The 8 crystals of space group P1 in the table below were treated with PBE+D3(BJ) in CP2K, and their calculated band gap and mean nearest-neighbour distance are listed.

```
crystal,band gap (eV),mean nearest-neighbour distance (Å)
In5AsP3N,0.00,2.423
GeSnSe3S,1.17,2.357
K4Zn3CdO6,1.19,2.175
Zn4SiGeSn2N8,1.31,1.905
Si2GeSnO8,3.21,1.703
MgZn3Si4N8,3.43,1.821
SiGeO4,4.00,1.676
SiO2,5.71,1.623
```

At 2.423 Å, the mean nearest-neighbour distance of In5AsP3N is the largest in the set. The smallest value, 1.623 Å, belongs to SiO2. In general, the mean nearest-neighbour distance tends to be smaller where the band gap is larger. The comparison of MgZn3Si4N8 with Si2GeSnO8 runs counter to this trend. Although MgZn3Si4N8 has the larger band gap of the two (3.43 eV against 3.21 eV), its mean nearest-neighbour distance is larger (1.821 Å against 1.703 Å). It is well established that PBE+D3(BJ) tends to underestimate band gaps relative to measurement.